### The formation energy, density and mean nearest-neighbour distance of crystals of space group Cm, calculated

For 11 crystals of space group Cm, the table shows formation energy, density and mean nearest-neighbour distance. These are results of SevenNet-0 calculations run in SevenNet 0.13.0.

```
crystal     formation energy (eV/atom)  density (g/cm³)  mean nearest-neighbour distance (Å)
NbAsP                            -0.59            6.238                                 2.52
In2Cd3SnO8                       -1.33            6.468                                 2.13
CdRh2Ge2Pb                       -0.23            9.905                                 2.66
Ga8SbP7                          -0.37            4.290                                 2.39
Si7SnC8                          -0.09            3.803                                 1.91
Mg4CdO5                          -2.31            3.665                                 2.02
GaAl3N4                          -1.22            3.941                                 1.91
GaInO3                           -1.66            6.061                                 1.96
AlIn3As2P2                       -0.30            4.598                                 2.51
Al5Cu3AgAu                       -0.22            6.760                                 2.50
Zr2HfTiO8                        -3.33            5.319                                 2.03
```

On the whole, the mean nearest-neighbour distance is larger where the density is higher. One exception: In2Cd3SnO8 has a higher density than AlIn3As2P2, 6.468 g/cm³ against 4.598 g/cm³, but a smaller mean nearest-neighbour distance, 2.13 Å against 2.51 Å. GaInO3 is another exception. It has the higher density (6.061 g/cm³ against 4.290 g/cm³ for Ga8SbP7), yet its mean nearest-neighbour distance is smaller, at 1.96 Å against 2.39 Å.